**A table of formation energy and volume per atom for crystals that contain platinum**

The following table collects formation energy and volume per atom for 16 crystals that contain platinum. These are calculated values, obtained with r2SCAN using GPAW.

| crystal | structure | formation energy (eV/atom) | volume per atom (Å³) |
|---|---|---|---|
| LaPt5 | P6/mmm | −0.82 | 18.76 |
| Hf2AlPt | Pmmm | −0.68 | 18.20 |
| Zr2TiPtSi4 | Pm | −0.67 | 16.89 |
| LuPt5 | P6/mmm | −0.66 | 17.89 |
| PtO2 | Pnnm | −0.61 | 10.69 |
| PtS | P4_2/mmc | −0.57 | 18.65 |
| NiPt3Si3Ge | Pm | −0.56 | 14.72 |
| PdPtSiGe | Pm | −0.52 | 15.68 |
| CoNi2PtSi4 | Pm | −0.52 | 12.69 |
| Ni3PtSi3Ge | Pm | −0.46 | 13.12 |
| AlNiAgPt | Pmmm | −0.37 | 14.03 |
| Ti2Co3PtSi2 | Pm | −0.37 | 12.83 |
| PtPb2 | P31m | −0.23 | 25.94 |
| CoPtAsP | Pmm2 | −0.22 | 14.76 |
| PtGe2 | I4/mmm | 0.13 | 17.12 |
| Pt2SeO | P4/mmm | 0.35 | 15.28 |

Of all the crystals listed, Pt2SeO has the highest formation energy, at 0.35 eV/atom. The lowest formation energy belongs to LaPt5, at −0.82 eV/atom. The volume per atom and the formation energy seem to vary independently of each other in this table. The volume per atom is almost the same for Zr2TiPtSi4 and PtGe2, at 16.89 Å³ and 17.12 Å³. Their formation energies, −0.67 eV/atom and 0.13 eV/atom, differ clearly.